Using LDA in PySCF 2.15.1, the density of states near the Fermi level and work function were calculated for 6 single layers, and the results are tabulated below. Each structure had first been relaxed with PBE.

```
crystal  DOS within 0.2 eV of the Fermi level (states/eV per atom)  work function (eV)
NiTe                                                          0.93               4.574
GeSnTe4                                                       0.64               5.335
MoSnTe4                                                       0.57               5.092
MoS2                                                          0.47               5.333
MoSnS4                                                        0.40               6.157
MoSnSe4                                                       0.35               5.489
```

Values of work function range from 4.574 eV for NiTe to 6.157 eV for MoSnS4. The work function and the density of states near the Fermi level broadly run in opposite directions: crystals with a larger work function generally have a lower density of states near the Fermi level. GeSnTe4 and MoSnTe4 run against this: GeSnTe4 has the larger work function (5.335 eV against 5.092 eV), yet its density of states near the Fermi level is higher, 0.64 states/eV per atom against 0.57 states/eV per atom.